## Calculated Poisson's ratio, Debye temperature and formation energy of crystals of two elements

For 7 crystals of two elements, the table gives the Poisson's ratio, Debye temperature and formation energy as obtained from rev-vdW-DF2 calculations carried out with CP2K. The column with the mean atomic mass is taken from the formula of each crystal rather than computed.

\begin{tabular}{lrrrr}
\hline
crystal & Poisson's ratio & elastic Debye temperature (K) & mean atomic mass (u) & formation energy (eV/atom) \\
\hline
InSe (rock salt) & 0.36 & 184.8 & 97 & -0.47 \\
GeSn (zinc blende) & 0.24 & 239.0 & 96 & 0.04 \\
NaH (rock salt) & 0.16 & 566.0 & 12 & -0.26 \\
NaF (rock salt) & 0.20 & 481.8 & 21 & -2.80 \\
Au3N (ReO3 type) & 0.42 & 152.3 & 151 & 0.89 \\
ZrN (rock salt) & 0.25 & 668.5 & 53 & -1.96 \\
InN (rock salt) & 0.25 & 482.8 & 64 & 0.15 \\
\hline
\end{tabular}

Crystals with a higher mean atomic mass tend to have a lower Debye temperature, although the trend is not without exceptions. An exception is found in ZrN and NaH, where the crystal with the higher mean atomic mass, ZrN (53 u against 12 u), has the higher Debye temperature, 668.5 K against 566.0 K.